## Calculated volume per atom and formation energy of crystals of space group Pnma that contain germanium

Here we collect 12 crystals of space group Pnma that contain germanium and their volume per atom and formation energy. Every value was calculated with PBE, using VASP.

```
crystal    volume per atom (Å³)  formation energy (eV/atom)
DyNi2Ge                    15.9                       -0.63
NbNiGe                     14.5                       -0.50
TaNiGe                     14.3                       -0.42
VNiGe                      13.1                       -0.33
Er3NiGe2                   21.7                       -0.80
LaFeRhGe4                  17.8                       -0.45
TbMnGe                     19.5                       -0.52
ErNiGe                     17.4                       -0.81
CrCdGe                     18.3                        0.22
YNiGe                      17.8                       -0.81
LaVCuGe                    20.5                       -0.09
CoPtGe3                    16.1                       -0.22
```

In the series VNiGe -0.33 eV/atom, NbNiGe -0.50 eV/atom, TaNiGe -0.42 eV/atom, only one element changes, moving down a group, but the formation energy neither rises nor falls all the way. We see no clear connection between the volume per atom and the formation energy here. If we split the table, the 7 crystals that contain nickel average -0.61 eV/atom in formation energy, and the remaining ones -0.21 eV/atom.